**Work function and mean nearest-neighbour distance in films that contain titanium, calculated values**

The work function and mean nearest-neighbour distance shown for these 9 films that contain titanium come from PBE calculations run in CP2K 2026.2.

| crystal | crystal structure | film | work function (eV) | mean nearest-neighbour distance (Å) |
|---|---|---|---|---|
| TiAl2(010) | Cmmm | 18.1 Å | 4.21 | 2.730 |
| TiRu2W(110) | P4/mmm | 6.3 Å | 4.55 | 2.628 |
| TiCu(001) | P4/nmm | 5.9 Å | 3.61 | 2.601 |
| Ti2PdSi2Ge(010) | – | 9 Å, Pd at the surface | 4.28 | 2.579 |
| HfTiSi2(010) | P2_1/m | 7.3 Å | 3.79 | 2.504 |
| Ti2InC(11-20) | P6_3/mmc | 6.2 Å | 3.43 | 2.270 |
| HfTiCN(110) | P4/mmm | 4.5 Å | 2.76 | 2.136 |
| TiN(001) | rock salt | 8.3 Å | 2.81 | 2.046 |
| Ti2N(001) | rutile | 4.5 Å | 3.22 | 1.966 |

The work function ranges from 2.76 eV for HfTiCN(110) to 4.55 eV for TiRu2W(110). Crystals with a larger mean nearest-neighbour distance tend to have a larger work function, though not in every case. HfTiCN(110) runs against this: its mean nearest-neighbour distance is larger than that of Ti2N(001) (2.136 Å against 1.966 Å), yet its work function is smaller (2.76 eV against 3.22 eV).